The following table holds calculated estimated Vickers hardness, longitudinal speed of sound, Poisson's ratio and elastic constant C11 for 9 crystals that contain arsenic. We run all calculations with WC in SIESTA 5.4.2.

```
crystal    structure  estimated Vickers hardness (GPa)  longitudinal speed of sound (km/s)  Poisson's ratio  C11 (GPa)
In2AsP          P3m1                               4.3                               4.404           0.2996      104.1
AlInAs2        I-42d                               4.9                               4.794           0.2838       93.9
GaAs     zinc blende                               6.3                               4.902           0.2468      107.4
Al2SbAs         P3m1                               4.8                               5.109           0.2742      107.1
Ga4As3P        P-43m                               6.6                               5.124           0.2420      111.8
Ga2AsP          P3m1                               7.0                               5.426           0.2452      142.4
B2SbAs          P3m1                              14.9                               6.576           0.1575      253.9
Al2AsP           R3m                               6.4                               6.645           0.2688      141.5
BAs      zinc blende                              17.9                               7.415           0.1370      250.6
```

The table places B2SbAs at one end of the elastic constant C11 range, with 253.9 GPa, and AlInAs2 at the other, with 93.9 GPa. The table shows a tendency for estimated Vickers hardness and elastic constant C11 to rise together. The tendency does not hold for AlInAs2 and In2AsP. With 4.9 GPa against 4.3 GPa, AlInAs2 has the higher estimated Vickers hardness, yet its elastic constant C11 (93.9 GPa) is lower than that of In2AsP (104.1 GPa).